## Calculated longitudinal speed of sound, shear modulus, transverse speed of sound and mean nearest-neighbour distance of crystals of space group Imm2

The values in this table are calculated longitudinal speed of sound, shear modulus, transverse speed of sound and mean nearest-neighbour distance for 7 crystals of space group Imm2, obtained with MACE-MPA-0+D3(BJ) as implemented in MACE 0.3.16.

```
crystal     longitudinal speed of sound (km/s)  shear modulus (GPa)  transverse speed of sound (km/s)  mean nearest-neighbour distance (Å)
CdHg4Te5                                  2.76                   12                              1.30                                 2.84
AlGa2SbAs2                                4.62                   29                              2.44                                 2.49
Mg2Zn3O5                                  6.53                   43                              3.09                                 1.98
SrSc2TiO6                                 6.42                   44                              3.21                                 1.98
Al3In2As4P                                5.16                   30                              2.61                                 2.47
In2BP3                                    4.89                   26                              2.37                                 2.17
GaIn4SbAs4                                3.91                   21                              1.97                                 2.60
```

A higher longitudinal speed of sound is, as a rule, accompanied by a smaller mean nearest-neighbour distance. The tendency does not hold for Al3In2As4P and In2BP3. Although the longitudinal speed of sound of Al3In2As4P, 5.16 km/s, is higher than that of In2BP3, 4.89 km/s, its mean nearest-neighbour distance of 2.47 Å is larger than the 2.17 Å of In2BP3.